I ran HSE06 calculations in the unnamed plane-wave code for 8 crystals that contain oxygen, and the table gives their band gaps. The geometries come from a prior relaxation carried out with PBEsol. I did not calculate the mean atomic mass. It comes directly from the chemical formula.

| crystal | mean atomic mass (u) | band gap (eV) |
|---|---|---|
| TaAlO4 (Pbcn) | 45 | 5.0 |
| ZrSiO4 (P4/nbm) | 31 | 5.2 |
| TiO2 (I4_1/amd) | 27 | 3.7 |
| Ru2SnPb3O9 (P4/mmm) | 72 | 0.0 |
| Nd2MnO4 (Fmmm) | 58 | 0.0 |
| TaNbO4 (Cmmm) | 56 | 0.0 |
| WSnO5 (Pmc2_1) | 55 | 2.8 |
| RbZr2FeO6 (Amm2) | 42 | 2.9 |

The band gap and the mean atomic mass tend to move in opposite directions in this set. Against this trend, TaAlO4 has a mean atomic mass of 45 u, which is higher than the 27 u of TiO2, although its band gap of 5.0 eV is larger than the 3.7 eV of TiO2.